Calculations with PBEsol in VASP 6.6.1 gave basal-plane lattice thermal conductivity at 300 K and minimum optical phonon frequency for 7 crystals that contain nitrogen. The table collects the results.

| crystal | structure | basal-plane lattice thermal conductivity at 300 K (W/(m K)) | min. optical phonon at Γ (cm⁻¹) |
|---|---|---|---|
| YSc2InN4 | P4mm | 11.2 | 106.9 |
| Al2InN3 | P-3m1 | 15.1 | 154.8 |
| Lu2InN3 | P-3m1 | 15.8 | 84.4 |
| Mg2NF | I4_1/amd | 16.9 | 110.9 |
| ScAl2InN4 | I-4 | 38.1 | 185.1 |
| ScGaN2 | R3m | 60.9 | 124.1 |
| Al3Ga2InN6 | P3m1 | 116.5 | 69.9 |

In this table the minimum optical phonon frequency and the basal-plane lattice thermal conductivity at 300 K show no clear relation. The mean minimum optical phonon frequency is 138.7 cm⁻¹ for crystals that contain scandium. There are 3 of them. The remaining crystals average 105.0 cm⁻¹. Of the crystals in the table, ScAl2InN4 has the highest minimum optical phonon frequency, at 185.1 cm⁻¹. The lowest minimum optical phonon frequency belongs to Al3Ga2InN6, at 69.9 cm⁻¹.